# Crystals that contain antimony: bulk modulus, Fermi velocity and shear modulus

For 6 crystals that contain antimony, the table reports the bulk modulus, Fermi velocity and shear modulus. These are calculated values: CP2K 2026.2 was used with PBE throughout.

```
crystal,structure,bulk modulus (GPa),mean Fermi velocity (×10⁵ m/s),shear modulus (GPa)
TiNiSb,half-Heusler,125,2.44,56
MnIrSb,half-Heusler,126,4.21,42
AlSb,Cmcm,41,7.66,25
SnSb,rock salt,50,13.04,25
MgCuSb,half-Heusler,62,6.86,17
CuPtSb,half-Heusler,113,7.71,7
```

The Fermi velocity ranges from 2.44 ×10⁵ m/s for TiNiSb to 13.04 ×10⁵ m/s for SnSb. The shear modulus and the Fermi velocity tend to run in opposite directions here: a higher shear modulus usually comes with a lower Fermi velocity. Compare SnSb with MgCuSb. Although SnSb has the higher shear modulus (25 GPa, against 17 GPa for MgCuSb), its Fermi velocity of 13.04 ×10⁵ m/s is higher than the 6.86 ×10⁵ m/s of MgCuSb.